# Data for crystals with the rock-salt structure: Debye temperature, elastic constant C44 and mean nearest-neighbour distance

Listed here are the Debye temperature, elastic constant C44 and mean nearest-neighbour distance of 8 crystals with the rock-salt structure, each value calculated with SevenNet-l3i5 in SevenNet.

| crystal | elastic Debye temperature (K) | C44 (GPa) | mean nearest-neighbour distance (Å) |
|---|---|---|---|
| ScN | 838 | 146 | 2.255 |
| TiN | 800 | 126 | 2.125 |
| YN | 575 | 112 | 2.460 |
| InN | 453 | 92 | 2.355 |
| LaN | 328 | 66 | 2.654 |
| ThN | 300 | 59 | 2.588 |
| PtSe | 208 | 21 | 2.653 |
| GdSb | 200 | 14 | 3.135 |

If I rank the crystals by Debye temperature and then by elastic constant C44, I get the same list both times. One element changes down its group in ScN 838 K, YN 575 K, LaN 328 K, and each time the Debye temperature goes down. No crystal here has a Debye temperature above that of ScN (838 K) or below that of GdSb (200 K).